Calculations with FLEUR at the PBE level supply the Fermi velocities of the 14 crystals with the zinc-blende structure assembled in the table. Before these calculations, all structures were relaxed using PBEsol. Mean atomic masses are included for reference and follow from the formulas rather than from any calculation.

| crystal | mean Fermi velocity (×10⁵ m/s) | mean atomic mass (u) |
|---|---|---|
| TaAs | 2.737 | 127.94 |
| LuSe | 6.012 | 126.97 |
| InTe | 4.020 | 121.21 |
| IrSi | 8.397 | 110.15 |
| LuS | 6.166 | 103.52 |
| TaC | 7.022 | 96.48 |
| HfN | 7.512 | 96.25 |
| MoC | 3.875 | 53.98 |
| NbN | 3.719 | 53.46 |
| ZrN | 6.606 | 52.62 |
| CoSi | 5.792 | 43.51 |
| NiO | 2.458 | 37.35 |
| FeN | 3.748 | 34.93 |
| TiN | 5.079 | 30.94 |

Of the crystals in the table, IrSi has the highest Fermi velocity, at 8.397 ×10⁵ m/s, while NiO has the lowest, at 2.458 ×10⁵ m/s. No consistent connection between the mean atomic mass and the Fermi velocity emerges from these data.